Distance to the site's neighbours, change in volume per atom and substitution energy of point defects in crystals that contain caesium

We calculated distance to the site's neighbours, change in volume per atom and substitution energy for 9 point defects in crystals that contain caesium. All values come from PBEsol calculations carried out in GPAW 26.7.0.

```
crystal,crystal structure,defect,mean distance to neighbours (Å),change in volume (%),substitution energy (eV)
Cs2IBr,I4/mmm,"S-doped, −0.8% biaxial strain in the (001) plane, cell of 32 atoms",3.77,0.2,3.2
CsI,rock salt,"Se-doped, cell of 32 atoms",3.73,-0.9,2.8
CsKH2F4,I422,"Ba-doped, cell of 32 atoms",2.70,7.1,0.6
CsRb3,Fm-3m,"Sr-doped, cell of 32 atoms",4.68,-2.3,0.6
Cs2AgBiBr6,Fm-3m,"Sb-doped, cell of 40 atoms",2.79,-0.7,0.4
Cs2SnI6,Fm-3m,"Bi-doped, cell of 36 atoms",3.05,0.6,0.3
Cs2P3,Fmmm,"K-doped, cell of 30 atoms",3.47,-1.2,0.3
CsGeBr3,R3m,"Al-doped, cell of 35 atoms",2.58,-2.2,-0.4
Cs2ReCl6,Fm-3m,"Ga-doped, cell of 36 atoms",2.39,-0.3,-1.4
```

There is a general tendency for a higher substitution energy to go with a larger distance to the site's neighbours. The tendency does not hold for Ba-doped CsKH2F4 and K-doped Cs2P3. Although the substitution energy of Ba-doped CsKH2F4 is higher (0.6 eV compared with 0.3 eV), its distance to the site's neighbours of 2.70 Å is smaller than the 3.47 Å of K-doped Cs2P3. Each defect is treated as neutral, and its energy is taken for atoms exchanged with the pure elements.